Density of states at the Fermi level and net spin moment per atom of crystals that contain iron, calculated values

The table lists the density of states at the Fermi level and net spin moment per atom of 6 crystals that contain iron, calculated with PBE in VASP. The geometries were not optimised in these runs but taken from relaxations performed with PBEsol. Unlike the other columns, the mean atomic mass is determined by the formula alone.

| crystal | structure | DOS at the Fermi level (states/eV per atom) | net moment per atom (μB) | mean atomic mass (u) |
|---|---|---|---|---|
| MnFe2Co | P4/mmm | 1.010 | 1.9 | 56.39 |
| Mn2FeNi | P4/mmm | 0.930 | 1.9 | 56.10 |
| Cs2FeCl4 | I4/mmm | 0.930 | 0.6 | 66.21 |
| Mn2FeCo | P4/mmm | 0.815 | 1.7 | 56.16 |
| FeIr3Sn4 | R3 | 0.595 | 0.2 | 138.42 |
| FePt3B4 | Pm | 0.356 | 0.1 | 85.54 |

For the 3 crystals that contain manganese, the net spin moment per atom averages 1.8 μB. The remaining crystals average 0.3 μB. Crystals with a higher density of states at the Fermi level tend to have a larger net spin moment per atom as well. Cs2FeCl4 and Mn2FeCo run against this tendency. The density of states at the Fermi level of Cs2FeCl4 is higher (0.930 states/eV per atom against 0.815 states/eV per atom), yet its net spin moment per atom is smaller (0.6 μB against 1.7 μB).